### Density of states near the Fermi level and Fermi velocity of crystals of four elements

The density of states near the Fermi level and Fermi velocity reported here for 7 crystals of four elements are calculated values. I obtained them with LDA, as implemented in Quantum ESPRESSO 7.5, and list them in the table. The structures used here had been relaxed with PBEsol in advance. The mean atomic mass follows from the formula and does not depend on the calculations.

| crystal | structure | mean atomic mass (u) | DOS within 0.2 eV of the Fermi level (states/eV per atom) | mean Fermi velocity (×10⁵ m/s) |
|---|---|---|---|---|
| TaNbAsP | Imm2 | 94.94 | 0.2 | 3.4 |
| NbFeCoSi | F-43m | 58.94 | 0.4 | 2.3 |
| NiCuAuSn | F-43m | 109.48 | 0.5 | 7.0 |
| CuAgPtSn | F-43m | 121.30 | 0.3 | 9.7 |
| ZnCdTeSe | R3m | 96.09 | 0.4 | 5.4 |
| NiCuPdSn | F-43m | 86.84 | 0.5 | 7.2 |
| TiAlCoCu | P4mm | 49.33 | 0.7 | 3.0 |

I observe a general tendency for the Fermi velocity to be higher in crystals whose mean atomic mass is higher, with some exceptions. The trend breaks down for ZnCdTeSe relative to NiCuPdSn. Its mean atomic mass is higher, at 96.09 u against 86.84 u, but its Fermi velocity is lower, at 5.4 ×10⁵ m/s against 7.2 ×10⁵ m/s. Averaged over the 3 crystals that contain tin, the Fermi velocity is 8.0 ×10⁵ m/s. For the other crystals the mean is 3.5 ×10⁵ m/s.